Densities of states near the Fermi level in crystals that contain nickel

The values in the following table are the densities of states near the Fermi level of 14 crystals that contain nickel. I obtained them from LDA calculations carried out in VASP. The structures used here had been relaxed beforehand with PBEsol, not with the method of the calculations themselves. Unlike the other columns, the mean atomic mass comes from the formula and not from any calculation.

\begin{tabular}{lrr}
\hline
crystal & mean atomic mass (u) & DOS within 0.2 eV of the Fermi level (states/eV per atom) \\
\hline
FeCo2Ni3 (P4mm) & 58.3 & 1.2 \\
Al5Ni2IrRu2 (P4mm) & 64.7 & 0.5 \\
Al4NiRu (R-3m) & 44.6 & 0.5 \\
NiIrSi4 (R-3m) & 60.5 & 0.2 \\
Ni2AgSn (Pmm2) & 86.0 & 0.6 \\
MnNi6Pt (Pmm2) & 75.3 & 1.5 \\
Ni2CuAg3Sn2 (Pm) & 92.7 & 0.4 \\
LaNi2SiGe (I4mm) & 71.4 & 0.8 \\
CoNi8 (I4/mmm) & 58.7 & 1.5 \\
FeNi6Pt (Pmm2) & 75.4 & 1.3 \\
NiPdSiGe (P2\_1/m) & 66.5 & 0.3 \\
BaNiAgP2 (I-4m2) & 73.2 & 0.6 \\
AlGaNi2Cu2Ru2 (P4mm) & 67.9 & 1.0 \\
ZnGa4Ni (C2/m) & 67.2 & 0.3 \\
\hline
\end{tabular}

Among the crystals that contain silicon, 3 in all, the density of states near the Fermi level averages 0.4 states/eV per atom. The remaining crystals average 0.9 states/eV per atom. Knowing the density of states near the Fermi level of a crystal in this table tells little about its mean atomic mass.

Calculations of this kind do not show whether all of these crystals can be made, and some of them exist only on paper.